Calculated band gaps for crystals of three elements

These 13 crystals of three elements are listed with their band gaps, which we calculated with r2SCAN in the unnamed plane-wave code. No calculation is needed for the mean atomic mass, since the formula fixes it.

```
crystal          structure  band gap (eV)  mean atomic mass (u)
Ba2BiSb2              Immm           0.00                145.43
SrBeTe5             P4/mmm           0.00                104.95
LuRu2Si2            I4/mmm           0.00                 86.66
EuNiGe3               I4mm           0.00                 85.71
RbZnBr3   cubic perovskite           0.78                 78.11
SrCu2As2            I4/mmm           0.00                 72.91
MoSeS                P-3m1           1.07                 68.99
Na3SbSe4             I-43m           3.05                 63.33
ZrBrCl3                R3m           4.55                 55.50
BiVO4             I4_1/amd           2.93                 53.99
ZrCo3B2             P6/mmm           0.00                 48.27
MgZn7O8               P3m1           1.54                 38.12
BeH2O2          P2_12_12_1           6.37                  8.61
```

For the 3 crystals that contain oxygen, the mean band gap comes to 3.61 eV. The others average 0.94 eV. Crystals with a higher mean atomic mass tend to have a smaller band gap, though not in every case.

Take MoSeS and ZrCo3B2: the mean atomic mass is higher for MoSeS (68.99 u against 48.27 u), but the band gap is larger (1.07 eV against 0.00 eV). A further case that does not fit is ZrBrCl3 against MgZn7O8. Here ZrBrCl3 has the higher mean atomic mass, 55.50 u to 38.12 u, but its band gap is larger, 4.55 eV to 1.54 eV.